In the following table, 17 point defects in crystals that contain nitrogen are compared by their change in volume per atom and distance to the site's neighbours, each value calculated with MACE-MPA-0 in MACE.

```
crystal,crystal structure,defect,change in volume (%),mean distance to neighbours (Å)
Ta3Mo3N4,P4mm,25% P,9.523,2.51
Sc3Al2N5,Immm,20% C,2.936,2.18
Ge2SiN4,spinel,"Sb-doped, cell of 56 atoms",2.822,2.07
ZrBN2Cl,I-4m2,"O-doped, cell of 25 atoms",2.477,1.30
TiN,rock salt,"Hf-doped, cell of 32 atoms",1.779,2.17
TaNb5N6,Pmm2,20% Hf,1.232,2.24
TaNb3N4,Fmm2,8.33% B,1.204,2.25
Hf3Ge3N8,Imm2,3.12% C,0.561,2.11
SrSi6N8,Imm2,"C-doped, cell of 30 atoms",0.522,1.80
MoN,P6_3/mmc,6.25% Zn,0.463,2.24
Hf3N4,I-43d,"Te-doped, cell of 56 atoms",0.420,2.33
Hf2Ti3N5,I4/mmm,10% O,0.415,2.18
ScTi3N4,Pm-3m,"Mg-doped, cell of 32 atoms",0.411,2.19
B2PN,P3m1,11.1% Ge,0.108,2.01
NbN,Amm2,"6.25% Ta, −1.2% biaxial strain in the (10-10) plane",0.048,2.20
TaMo3N4,C2/m,8.33% W,-0.053,2.18
HfTi2N3,I4/mmm,"V-doped, cell of 30 atoms",-2.524,2.14
```

Comparing distance to the site's neighbours with change in volume per atom across the table reveals no clear pattern. A mean distance to the site's neighbours of 2.31 Å is found for the 3 crystals that contain molybdenum, compared with 2.08 Å for the others. For Sc3Al2N5 with 20% C, the distance to the site's neighbours is 2.18 Å and the change in volume per atom is 2.936 %. For V-doped HfTi2N3, the distance to the site's neighbours is nearly the same at 2.14 Å, while the change in volume per atom is clearly different at −2.524 %.